**Calculated distance to the site's neighbours, density of states near the Fermi level and substitution energy for point defects in crystals that contain silicon**

The table lists distance to the site's neighbours, density of states near the Fermi level and substitution energy for 9 point defects in crystals that contain silicon. All values were calculated with r2SCAN in VASP.

```
crystal   crystal structure                      defect  mean distance to neighbours (Å)  DOS within 0.4 eV of the Fermi level (states/eV per atom)  substitution energy (eV)
CaSi2                  R-3m  In-doped, cell of 24 atoms                             2.54                                                       0.13                     0.517
Si3C                   R-3m   P-doped, cell of 32 atoms                             2.32                                                       0.14                    -0.506
NiSi2              fluorite  In-doped, cell of 24 atoms                             2.46                                                       0.25                     0.911
NbSiC2                 P3m1  Zr-doped, cell of 32 atoms                             2.16                                                       0.30                    -0.357
TiSi2                  Cmcm   W-doped, cell of 30 atoms                             2.67                                                       0.31                     1.968
Ni2MoSi3                R3m  As-doped, cell of 24 atoms                             2.29                                                       0.44                     0.741
Ti3TaSi4               Pmmm   W-doped, cell of 32 atoms                             2.77                                                       0.52                     1.121
TiSi                   Cmmm   W-doped, cell of 32 atoms                             2.74                                                       0.56                     1.382
La3Si2               P4/mbm  In-doped, cell of 30 atoms                             2.65                                                       0.90                     0.587
```

Distance to the site's neighbours spans from 2.16 Å for Zr-doped NbSiC2 to 2.77 Å for W-doped Ti3TaSi4. So W-doped Ti3TaSi4 has the largest distance to the site's neighbours and Zr-doped NbSiC2 the smallest distance to the site's neighbours. In most cases, the substitution energy is higher when the distance to the site's neighbours is larger. This is a tendency, not a law. Take In-doped CaSi2 and As-doped Ni2MoSi3. In-doped CaSi2 has the larger distance to the site's neighbours, 2.54 Å against 2.29 Å. But its substitution energy is lower, 0.517 eV against 0.741 eV. W-doped Ti3TaSi4 and W-doped TiSi2 also break the pattern. W-doped Ti3TaSi4 has the larger distance to the site's neighbours, 2.77 Å against 2.67 Å. Yet its substitution energy is lower: 1.121 eV against 1.968 eV. W-doped TiSi2 and In-doped La3Si2 have nearly the same distance to the site's neighbours, 2.67 Å and 2.65 Å. Their substitution energy differs clearly: 1.968 eV against 0.587 eV.

For these defects, the charge is zero. Their energies are given for exchange of atoms with the pure elements.